For 12 crystals of space group P-42_1c, the density, formation energy, lattice parameter a and band gap were calculated with PBEsol in VASP 6.6.1, and the results are collected in the following table.

| crystal | density (g/cm³) | formation energy (eV/atom) | a (Å) | band gap (eV) |
|---|---|---|---|---|
| Sc2O3 | 3.231 | −3.4509 | 7.173 | 4.2 |
| Na3AsSe4 | 3.945 | −0.6759 | 7.276 | 0.4 |
| In4Te | 7.030 | 0.0013 | 6.689 | 0.0 |
| Na3PS4 | 2.277 | −0.9070 | 6.887 | 2.1 |
| Y2O3 | 4.275 | −3.4525 | 7.730 | 3.4 |
| Na3AsS4 | 2.637 | −0.7732 | 6.968 | 1.4 |
| Pd4Se | 10.917 | −0.1691 | 5.219 | 0.0 |
| Na3PSe4 | 3.647 | −0.7405 | 7.219 | 1.0 |
| Bi2O3 | 9.237 | −1.2685 | 7.770 | 1.4 |
| In4S | 6.595 | −0.0677 | 6.141 | 0.0 |
| Pd4S | 10.535 | −0.2298 | 5.102 | 0.0 |
| In2O3 | 6.013 | −1.4694 | 7.321 | 0.8 |

As a rule, though not without exceptions, the crystals with the larger band gaps are those with the lower densities. An exception is provided by Bi2O3 and Na3AsSe4. The band gap is larger for Bi2O3, at 1.4 eV compared with 0.4 eV, yet the density of Bi2O3 is higher, at 9.237 g/cm³ compared with 3.945 g/cm³. Among the crystals listed, Pd4Se has the highest density, at 10.917 g/cm³, whereas the lowest density, 2.277 g/cm³, belongs to Na3PS4. Of the crystals listed, 4 contain sodium. Their mean density is 3.127 g/cm³, against 7.229 g/cm³ for the others.